Using rev-vdW-DF2 as implemented in VASP, we computed the density of states near the Fermi level, formation energy and mean nearest-neighbour distance of 11 crystals that contain tellurium. The table below summarizes these values. The column for mean atomic mass is derived from each formula and does not depend on the calculations.

```
crystal     structure  DOS within 0.2 eV of the Fermi level (states/eV per atom)  formation energy (eV/atom)  mean nearest-neighbour distance (Å)  mean atomic mass (u)
SnTeSe          P-6m2                                                       0.60                     -0.0892                                2.981                 108.4
GaGeSbTe4         R3m                                                       0.41                     -0.1250                                2.922                 110.6
PtGeSb2Te5       P3m1                                                       0.63                     -0.1002                                2.908                 127.7
Zr2TiTe6         C2/m                                                       0.37                     -0.8272                                2.838                 110.7
ScGaGe2Te5        R3m                                                       0.41                     -0.4192                                2.829                  99.8
CdSiTe2Se         R3m                                                       0.40                     -0.0869                                2.781                  94.9
TiTe2          P6_3mc                                                       0.52                     -0.7091                                2.767                 101.0
TaTe2            C2/m                                                       0.38                     -0.3494                                2.750                 145.4
NbCrTe4          P2/m                                                       0.51                     -0.2567                                2.722                 109.2
ReTeSe          P-6m2                                                       0.97                      0.0879                                2.621                 130.9
ReTeS           P-6m2                                                       0.87                     -0.0503                                2.565                 115.3
```

As a rule, though not without exceptions, a higher formation energy goes along with a higher density of states near the Fermi level in this set. Compare CdSiTe2Se with TiTe2. The formation energy is higher for CdSiTe2Se (-0.0869 eV/atom against -0.7091 eV/atom), but the density of states near the Fermi level of CdSiTe2Se is lower (0.40 states/eV per atom against 0.52 states/eV per atom).